I ran 9 crystals of space group R-3m through SIESTA 5.4.2 at the PBE level. The table gives their elastic constant C13 and effective hole mass.

```
crystal     C13 (GPa)  hole mass (mₑ)
Sc2Al2InN5       85.4            0.64
ZnGeN2           82.8            0.62
YInN2            75.8            0.63
SrMgF4           55.0            3.44
MgGeN2           42.2            0.67
SrMgS2           34.8            0.47
BaHgS2           23.8            0.84
BaHgSe2          20.0            0.76
Na2Sn2O3          8.4            0.25
```

In this set, effective hole mass and elastic constant C13 look unrelated. The 4 crystals that contain nitrogen have a mean elastic constant C13 of 71.5 GPa. The others average 28.4 GPa.